## Films that contain phosphorus: calculated band gap and electron affinity

For 18 films that contain phosphorus, the band gap and electron affinity were calculated in VASP 6.6.1 at the LDA level and are listed below. Prior to the calculations, each structure was relaxed with PBEsol.

| crystal | crystal structure | film | band gap (eV) | electron affinity (eV) |
|---|---|---|---|---|
| Al2AsP(100) | Pmn2_1 | 3.9 Å | 2.0 | 4.012 |
| AlIn2AsP2(11-20) | P3m1 | 4.1 Å | 1.7 | 3.930 |
| AlIn2P3(100) | I-4m2 | 4.1 Å | 1.7 | 3.974 |
| AlGaIn2P4(010) | Cm | 10.0 Å | 1.3 | 4.218 |
| NaLi5P2(11-20) | P3m1 | 4.3 Å | 0.6 | 2.414 |
| AlIn4As2P3(010) | Cm | 8.3 Å | 1.2 | 4.230 |
| AlGaPN(11-20) | P3m1 | 5.3 Å | 0.9 | 4.678 |
| ThHfAg2P2O2(100) | – | 8 Å, Hf at the surface | 0.2 | 4.053 |
| BP(10-10) | wurtzite | 8.3 Å | 0.6 | 4.694 |
| InBP2(11-20) | R3m | 3.6 Å | 1.1 | 4.423 |
| Al5As4P(100) | Imm2 | 6.0 Å | 0.2 | 5.327 |
| Al3AsP2(11-20) | P3m1 | 9.8 Å | 0.8 | 4.905 |
| AsP(11-20) | R3m | 9.1 Å | 0.1 | 5.008 |
| Al3As2P(100) | I-4m2 | 7.9 Å | 1.1 | 4.560 |
| TlSbPBr(11-20) | R3m | 6.0 Å | 0.9 | 4.237 |
| AlGa2In2P5(010) | Imm2 | 6.0 Å | 0.2 | 5.214 |
| Al4SbAs2P(010) | Cm | 6.1 Å | 0.2 | 5.301 |
| AlP(11-20) | wurtzite | 9.7 Å | 1.8 | 4.179 |

Electron affinity and band gap tend to move in opposite directions here, with some exceptions. Against the tendency, AlIn4As2P3(010) shows a larger electron affinity than NaLi5P2(11-20) (4.230 eV vs. 2.414 eV), while its band gap is larger (1.2 eV vs. 0.6 eV). With an electron affinity of 4.237 eV for TlSbPBr(11-20) and 4.179 eV for AlP(11-20), the two are close in electron affinity. Their band gaps, 0.9 eV and 1.8 eV, are not.